The table lists the minimum direct gaps of 11 crystals that contain caesium, calculated with LDA in Quantum ESPRESSO. A relaxation with PBEsol preceded these calculations and supplied the crystal structures. Mean atomic masses in the table follow from the formulas and are not outputs of the calculations.

\begin{tabular}{lrrr}
\hline
crystal & structure & minimum direct gap (eV) & mean atomic mass (u) \\
\hline
Cs4P3Cl3 & Cm & 0.62 & 73.09 \\
Cs2TiAg2Te4 & P4\_2/mcm & 1.12 & 115.54 \\
Cs6CuAuO2 & P-6m2 & 1.50 & 109.00 \\
CsSbO2 & C2/c & 2.35 & 71.67 \\
Cs2TeBr3Cl3 & R3m & 2.43 & 82.16 \\
Cs2PNO6 & Pm & 2.89 & 40.68 \\
CsRbICl & P4mm & 3.82 & 95.18 \\
Cs2YAgCl6 & Fm-3m & 3.98 & 67.53 \\
CsAlO2 & Fd-3m & 4.36 & 47.97 \\
Cs2LiLaCl6 & Fm-3m & 4.82 & 62.44 \\
Cs2NaLaCl6 & Fm-3m & 4.98 & 64.04 \\
\hline
\end{tabular}

The minimum direct gap ranges from 0.62 eV for Cs4P3Cl3 to 4.98 eV for Cs2NaLaCl6. On the whole, the mean atomic mass falls as the minimum direct gap rises, though the trend admits exceptions. Take CsRbICl and CsSbO2. The minimum direct gap of CsRbICl is larger, 3.82 eV against 2.35 eV, but its mean atomic mass, 95.18 u, is higher than that of CsSbO2, 71.67 u.